## Point defects in crystals that contain nickel and their distance to the site's neighbours and change in volume per atom

The table lists the distance to the site's neighbours and change in volume per atom of 12 point defects in crystals that contain nickel, as calculated with PET-MAD-S 1.6 in UPET 0.3.1.

\begin{tabular}{lrrrr}
\hline
crystal & crystal structure & defect & mean distance to neighbours (Å) & change in volume (\%) \\
\hline
NiPt3Si4 & P2\_1/m & 12.5\% Cu & 2.565 & -0.99 \\
NbNiSi & half-Heusler & Ti-doped, cell of 24 atoms & 2.394 & -0.72 \\
Ni3Sn & P6\_3/mmc & Cd-doped, cell of 24 atoms & 2.645 & 0.00 \\
HfNi2Si2 & I4/mmm & 10\% Ga, −1.6\% biaxial strain in the (001) plane & 2.317 & 0.68 \\
MgNi2Sb & Heusler & Pb-doped, cell of 32 atoms & 2.719 & 0.77 \\
Ti2TaNi6Pt3 & Pmm2 & 16.7\% Cu & 2.664 & 1.16 \\
V3Ni & Pm-3n & Nb-doped, cell of 32 atoms & 2.748 & 1.36 \\
LiNi2P2 & I4/mmm & Cd-doped, cell of 25 atoms & 2.926 & 1.88 \\
Zn4Ni3Cu & I4/mmm & 8.33\% Ag, +1.6\% biaxial strain in the (001) plane & 2.642 & 2.16 \\
TiNiSi2 & Pmmm & In-doped, cell of 32 atoms & 2.756 & 2.57 \\
NiPtSiGe & Pmn2\_1 & Pb-doped, cell of 32 atoms & 2.811 & 3.83 \\
Ni8Si3Ge & Pm & 12.5\% Au & 2.684 & 7.52 \\
\hline
\end{tabular}

A general tendency is observed for the distance to the site's neighbours and the change in volume per atom to rise together. The tendency is not followed by Pb-doped MgNi2Sb and Zn4Ni3Cu with 8.33% Ag. Although the distance to the site's neighbours of Pb-doped MgNi2Sb is larger (2.719 Å against 2.642 Å), its change in volume per atom is smaller than that of Zn4Ni3Cu with 8.33% Ag (0.77 % against 2.16 %). Cd-doped LiNi2P2 and Ni8Si3Ge with 12.5% Au constitute a further case that runs counter to the tendency. The distance to the site's neighbours is larger for Cd-doped LiNi2P2, at 2.926 Å versus 2.684 Å, whereas the change in volume per atom is smaller for Cd-doped LiNi2P2 (1.88 %) than for Ni8Si3Ge with 12.5% Au (7.52 %). Ti2TaNi6Pt3 with 16.7% Cu and Ni8Si3Ge with 12.5% Au are nearly alike in distance to the site's neighbours (2.664 Å and 2.684 Å) yet differ clearly in change in volume per atom (1.16 % and 7.52 %). Among the crystals listed, Cd-doped LiNi2P2 has the largest distance to the site's neighbours, at 2.926 Å, and HfNi2Si2 with 10% Ga the smallest, at 2.317 Å.